The table lists the formation energy, Young's modulus and Debye temperature of 10 crystals of space group Fm-3m, calculated with PET-OMAD-S in UPET.

\begin{tabular}{lrrr}
\hline
crystal & formation energy (eV/atom) & Young's modulus (GPa) & elastic Debye temperature (K) \\
\hline
SrLi3 & 0.068 & 3 & 95 \\
Cs2SeBr6 & -1.122 & 17 & 127 \\
Rb2SeBr6 & -1.072 & 18 & 134 \\
Cs2AgBiBr6 & -1.245 & 25 & 139 \\
K2SeBr6 & -1.039 & 18 & 142 \\
Ta3Mo & -0.064 & 98 & 196 \\
Cu6AuPd & -0.077 & 150 & 319 \\
VMo3 & -0.100 & 222 & 401 \\
TaNbIr6 & -0.648 & 491 & 422 \\
Sc6In2CN & -1.004 & 196 & 516 \\
\hline
\end{tabular}

A higher Young's modulus tended to go with a higher Debye temperature. Cs2AgBiBr6 and K2SeBr6 went against this tendency. Cs2AgBiBr6 had the higher Young's modulus (25 GPa against 18 GPa), yet its Debye temperature (139 K) was lower than that of K2SeBr6 (142 K). The highest Young's modulus in the table belonged to TaNbIr6 (491 GPa), the lowest to SrLi3 (3 GPa). For the 4 entries that contain bromine, the mean Young's modulus came to 20 GPa. For the others it came to 193 GPa.